This table collects the elastic constant C12 and volume per atom of 9 crystals of space group P4/mmm. The values come from PBEsol calculations carried out in the unnamed plane-wave code.

```
crystal    C12 (GPa)  volume per atom (Å³)
Cs2AuPBr6      24.61                  30.4
ZrAl6W        123.99                  15.9
SrAgO2        116.36                  14.5
Ba2InSbO6      82.67                  14.3
TiNbAsC       174.59                  13.9
AlRu2Mo       202.83                  13.9
SrSn2PbO6      90.39                  13.4
TiAlCo2       102.15                  12.0
SrTi2PbO6     115.23                  11.9
```

Cs2AuPBr6 shows the largest volume per atom of the set, 30.4 Å³, and SrTi2PbO6 the smallest, 11.9 Å³. Knowing the volume per atom of a crystal in this table says little about its elastic constant C12.